The table lists the work function and surface energy of 9 films with (110) faces that contain aluminium, calculated with PBEsol in GPAW 26.7.0.

| crystal | crystal structure | film | work function (eV) | surface energy (J/m²) |
|---|---|---|---|---|
| AlPd(110) | CsCl type | 10.8 Å | 4.809 | 1.4 |
| TaAlRu2(110) | Heusler | 6.5 Å | 4.654 | 2.9 |
| MnAlAu2(110) | Heusler | 4.4 Å | 4.613 | 1.2 |
| ZnAlPd(110) | half-Heusler | 4.1 Å | 4.344 | 1.2 |
| Al(110) | I4/mmm | 16.0 Å | 4.320 | 1.1 |
| LiAl(110) | Fd-3m | 6.7 Å | 4.092 | 0.8 |
| HfAlPd(110) | half-Heusler | 6.5 Å | 3.986 | 1.8 |
| Sc2ZnAl(110) | Heusler | 9.4 Å | 3.898 | 1.5 |
| ScAl(110) | CsCl type | 21.3 Å | 3.736 | 1.5 |

For these crystals, the work function is not a useful indicator of the surface energy.